**Table of density and formation energy for crystals that contain tellurium**

Listed below are 9 crystals that contain tellurium with their density and formation energy. All values were computed with PBEsol using VASP 6.6.1.

```
crystal      structure  density (g/cm³)  formation energy (eV/atom)
Na2Nb3TeS6       P-62m            4.401                     −1.1680
CrTeO6            P4mm            4.441                     −1.0935
Zn4Pb4Te5S3       P3m1            6.112                     −0.3033
Cd2SnTe3        I4/mmm            7.122                     −0.2734
GaIn3Te4          Pmmm            6.818                     −0.2628
CdHg2Te3          Imm2            7.195                     −0.2196
InGeBiTe4        I-4m2            6.965                     −0.0704
SbAs3Te5Se          Cm            6.441                     −0.0543
NiAg2GeTe4       I-42m            7.773                      0.1351
```

The formation energy is highest for NiAg2GeTe4 and lowest for Na2Nb3TeS6, at 0.1351 eV/atom and −1.1680 eV/atom respectively. Crystals with a higher density tend to have a higher formation energy. A deviation: Cd2SnTe3 has density 7.122 g/cm³ and formation energy −0.2734 eV/atom, while SbAs3Te5Se has density 6.441 g/cm³ and formation energy −0.0543 eV/atom. Although the density of Cd2SnTe3 is higher, its formation energy is lower.